I ran r2SCAN+D3(BJ)-ATM calculations in the unnamed plane-wave code for 7 gallium-doped crystals and collected their distance to the site's neighbours, substitution energy and maximum gap near the Fermi level in the table below.

```
crystal     crystal structure                      defect  mean distance to neighbours (Å)  substitution energy (eV)  max. gap near the Fermi level (eV)
ZnCu2SiSe4                I-4  Ga-doped, cell of 32 atoms                             2.55                     1.586                                 0.8
In6AsP5                  C222  Ga-doped, cell of 24 atoms                             2.42                    −0.118                                 1.0
HfS2                CdI2 type  Ga-doped, cell of 27 atoms                             2.49                     5.098                                 1.0
Al6InSb7                  R3m  Ga-doped, cell of 56 atoms                             2.64                    −0.120                                 1.2
Ba2In2O5                 Ima2  Ga-doped, cell of 36 atoms                             2.13                    −0.157                                 1.5
SiC                    P6_3mc  Ga-doped, cell of 32 atoms                             1.99                     2.614                                 2.3
ZnGeO3                   Pnma  Ga-doped, cell of 40 atoms                             1.97                     1.298                                 2.9
```

Of all entries, Ga-doped ZnGeO3 shows the largest maximum gap near the Fermi level (2.9 eV), while Ga-doped ZnCu2SiSe4 shows the smallest maximum gap near the Fermi level (0.8 eV). Crystals with a larger maximum gap near the Fermi level tend to have a smaller distance to the site's neighbours, though not in every case. One exception is Ga-doped Al6InSb7: its maximum gap near the Fermi level is larger than that of Ga-doped In6AsP5 (1.2 eV against 1.0 eV), yet its distance to the site's neighbours is larger (2.64 Å against 2.42 Å). For the defects, which are neutral, the energies assume exchange of atoms with the pure elements.